For 11 crystals of four elements we give the elastic constant C13, elastic constant C11 and density. All values were computed with MACE-MPA-0+D3(BJ) using MACE 0.3.16.

\begin{tabular}{lrrrr}
\hline
crystal & structure & C13 (GPa) & C11 (GPa) & density (g/cm³) \\
\hline
Zr2TiSe3S3 & P3m1 & 12 & 130.2 & 4.7 \\
GaBSbP & P3m1 & 35 & 152.4 & 5.0 \\
Al2GaInO6 & P-6m2 & 84 & 260.3 & 5.0 \\
AlGaIn3As5 & R3m & 37 & 100.4 & 5.2 \\
Ga2In2TeSe3 & P3m1 & 12 & 63.0 & 5.5 \\
Ca2TaGaN4 & P4mm & 73 & 107.5 & 5.8 \\
AlInCdO4 & R3m & 113 & 204.9 & 6.1 \\
SbAsTe2Se & R3m & 20 & 73.5 & 6.3 \\
La2LuYO6 & P3m1 & 88 & 186.7 & 7.2 \\
HfZn2GeO6 & R3 & 87 & 284.9 & 7.3 \\
AlGaBi2O6 & R-3 & 52 & 257.8 & 8.8 \\
\hline
\end{tabular}

Of all the entries, HfZn2GeO6 has the highest elastic constant C11, at 284.9 GPa. The lowest is that of Ga2In2TeSe3, at 63.0 GPa. There is a general tendency for the elastic constant C11 to increase with the elastic constant C13. Compare AlGaIn3As5 with Zr2TiSe3S3: the elastic constant C13 is 37 GPa and 12 GPa respectively, so AlGaIn3As5 has the higher elastic constant C13, yet its elastic constant C11 is lower (100.4 GPa against 130.2 GPa). The 5 crystals that contain oxygen have a mean elastic constant C11 of 238.9 GPa. The others average 104.5 GPa. La2LuYO6 (88 GPa) and HfZn2GeO6 (87 GPa) are close in elastic constant C13. Their elastic constants C11, 186.7 GPa and 284.9 GPa, are not.